Crystals with the cubic perovskite structure: mean nearest-neighbour distance and density

The values of mean nearest-neighbour distance and density shown here for 14 crystals with the cubic perovskite structure were obtained from calculations with PET-OMat-S+D3(BJ), run in UPET 0.3.1. The mean atomic mass depends only on the formula of a crystal and is therefore not part of the calculated results.

| crystal | mean nearest-neighbour distance (Å) | mean atomic mass (u) | density (g/cm³) |
|---|---|---|---|
| LiSrH3 | 2.0208 | 20 | 3.1 |
| AlBiO3 | 2.0366 | 57 | 8.9 |
| KMgF3 | 2.1741 | 24 | 3.1 |
| CaHfO3 | 2.2088 | 53 | 6.5 |
| RbNiF3 | 2.2207 | 40 | 4.8 |
| BaZrO3 | 2.2797 | 55 | 6.2 |
| RbFeF3 | 2.2817 | 40 | 4.4 |
| CsMgF3 | 2.2840 | 43 | 4.7 |
| KMnF3 | 2.2932 | 30 | 3.3 |
| CsCaCl3 | 2.9220 | 56 | 3.0 |
| CsCdBr3 | 3.0017 | 97 | 4.7 |
| CsCaBr3 | 3.0794 | 83 | 3.7 |
| KSnI3 | 3.3349 | 108 | 3.8 |
| CsSnI3 | 3.3572 | 126 | 4.4 |

Of all the entries, CsSnI3 reaches the largest mean nearest-neighbour distance and LiSrH3 the smallest, with 3.3572 Å and 2.0208 Å respectively. There is a general tendency for a larger mean nearest-neighbour distance to go with a higher mean atomic mass. The comparison of KMnF3 with AlBiO3 runs against the tendency: the mean nearest-neighbour distance of KMnF3 is larger (2.2932 Å against 2.0366 Å), whereas its mean atomic mass is lower (30 u against 57 u).